# Table of mean nearest-neighbour distance and Poisson's ratio: crystals of three elements

Using the unnamed code, the mean nearest-neighbour distance and Poisson's ratio of 19 crystals of three elements were calculated with PBEsol. The results are set out in the table below.

<table>
<tr><th>crystal</th><th>structure</th><th>mean nearest-neighbour distance (Å)</th><th>Poisson's ratio</th></tr>
<tr><td>MgBe7C4</td><td>P-43m</td><td>1.91</td><td>0.184</td></tr>
<tr><td>Ca3MnO4</td><td>P4/mmm</td><td>2.25</td><td>0.241</td></tr>
<tr><td>SnPb3Te4</td><td>Cmmm</td><td>3.19</td><td>0.242</td></tr>
<tr><td>Fe2SiGe3</td><td>I4mm</td><td>2.40</td><td>0.244</td></tr>
<tr><td>Hf2Al3Ir</td><td>R-3m</td><td>2.71</td><td>0.245</td></tr>
<tr><td>GaAlP2</td><td>P3m1</td><td>2.36</td><td>0.266</td></tr>
<tr><td>MgGa2Te4</td><td>I-4</td><td>2.65</td><td>0.271</td></tr>
<tr><td>YAlO3</td><td>Imma</td><td>1.95</td><td>0.278</td></tr>
<tr><td>Zr3AlIn2</td><td>P4/mmm</td><td>3.01</td><td>0.280</td></tr>
<tr><td>TiSiS4</td><td>I4_1/amd</td><td>2.18</td><td>0.287</td></tr>
<tr><td>In7AsP6</td><td>Cm</td><td>2.55</td><td>0.292</td></tr>
<tr><td>HfTiO4</td><td>I4_1md</td><td>1.96</td><td>0.298</td></tr>
<tr><td>Ti3AlRu2</td><td>P4/mmm</td><td>2.64</td><td>0.305</td></tr>
<tr><td>NiCuRu</td><td>P3m1</td><td>2.50</td><td>0.307</td></tr>
<tr><td>LaScP</td><td>I4/mmm</td><td>2.88</td><td>0.323</td></tr>
<tr><td>NiAgRu2</td><td>I4/mmm</td><td>2.59</td><td>0.349</td></tr>
<tr><td>CoCu2Ag</td><td>P-6m2</td><td>2.52</td><td>0.349</td></tr>
<tr><td>Ni5GeAs</td><td>P4/mmm</td><td>2.37</td><td>0.349</td></tr>
<tr><td>Cd5HgTe6</td><td>P3m1</td><td>2.81</td><td>0.351</td></tr>
</table>

The largest mean nearest-neighbour distance in the table belongs to SnPb3Te4, at 3.19 Å, and the smallest to MgBe7C4, at 1.91 Å. Ordering the crystals by Poisson's ratio does not bring any evident order to their mean nearest-neighbour distance. Compare YAlO3 and Zr3AlIn2. Their Poisson's ratio is almost equal, at 0.278 and 0.280, whereas the mean nearest-neighbour distance is 1.95 Å for the one and 3.01 Å for the other.